## Minimum direct gaps of crystals that contain aluminium from calculation

The minimum direct gaps in this table belong to 7 crystals that contain aluminium and result from calculations with HSE06@PBE in GPAW. Before these calculations, another method, PBE, relaxed the structures. Note the difference in origin: the calculations give the other values, while the formula gives the mean atomic mass.

| crystal | minimum direct gap (eV) | mean atomic mass (u) |
|---|---|---|
| SrZrAl2O6 (P4/mmm) | 4.271 | 32.88 |
| YAl2InN4 (P-42m) | 2.963 | 39.21 |
| Al2S3 (C2/m) | 2.709 | 30.03 |
| Al2GaIn2N5 (Cm) | 2.152 | 42.34 |
| Al6Sb2AsP3 (C2) | 1.496 | 47.77 |
| Al2BAs2P (Imm2) | 1.421 | 40.93 |
| AlIn3AsP3 (R3m) | 1.408 | 67.41 |

In general, a higher mean atomic mass goes with a smaller minimum direct gap in this table. The tendency breaks for SrZrAl2O6 and Al2S3. With 32.88 u against 30.03 u, the mean atomic mass of SrZrAl2O6 is higher, yet its minimum direct gap (4.271 eV) is larger than that of Al2S3 (2.709 eV). If you average the minimum direct gap over the 3 crystals that contain phosphorus, you get 1.442 eV. For the remaining crystals you get 3.024 eV. The minimum direct gap ranges from 1.408 eV for AlIn3AsP3 up to 4.271 eV for SrZrAl2O6.